This table lists the band gap, ionisation energy and electron affinity of 17 films with (11-20) faces, as calculated with PBE+D3(BJ) in CP2K 2026.2. PBE was used beforehand to relax the crystal structures.

```
crystal             crystal structure    film  band gap (eV)  ionisation energy (eV)  electron affinity (eV)
AlInO3(11-20)                     R3c   5.2 Å          1.473                   6.487                   5.013
GaIn4P5(11-20)                    R3m   6.2 Å          0.733                   5.389                   4.656
Ga3SbAs2(11-20)                  P3m1   6.3 Å          0.303                   4.764                   4.461
Ga2AsN(11-20)                    P3m1   7.3 Å          0.555                   4.980                   4.425
Ga2CS(11-20)                      R3m   8.8 Å          0.662                   5.021                   4.359
HgZnTe2(11-20)                    R3m  11.3 Å          0.818                   5.024                   4.205
In4CdAs4S(11-20)                  R3m   8.7 Å          0.889                   5.059                   4.170
In2BAs3(11-20)                   P3m1   8.1 Å          0.622                   4.732                   4.111
AlInAsP(11-20)                    R3m  12.4 Å          1.083                   5.114                   4.032
MgZn2O3(11-20)                   P3m1   6.5 Å          1.789                   5.777                   3.988
KSbO3(11-20)                      R-3   8.2 Å          2.077                   6.049                   3.972
Al3Ga2SbAs4(11-20)                R3m   8.3 Å          1.009                   4.959                   3.950
GaIn4Sb5(11-20)                   R3m   9.3 Å          0.671                   4.567                   3.896
AlSb(11-20)                  wurtzite   4.4 Å          1.540                   5.300                   3.759
GaAlAs2(11-20)                    R3m   4.1 Å          1.740                   5.422                   3.682
Al2Ga2C3(11-20)                  R-3m   6.7 Å          1.188                   4.780                   3.592
LiAlO2(11-20)                    R-3m   4.2 Å          2.490                   5.241                   2.751
```

Crystals with a larger band gap mostly have a higher ionisation energy as well. Al2Ga2C3(11-20) and GaIn4P5(11-20) go against this tendency. The band gap of Al2Ga2C3(11-20) is larger (1.188 eV against 0.733 eV), but its ionisation energy is lower (4.780 eV against 5.389 eV).

Similarly, the band gap of LiAlO2(11-20) (2.490 eV) is larger than that of AlInO3(11-20) (1.473 eV), and yet the ionisation energy of LiAlO2(11-20), 5.241 eV, is lower than the 6.487 eV of AlInO3(11-20). A mean band gap of 1.957 eV is found for the 4 crystals that contain oxygen, against 0.909 eV for the others.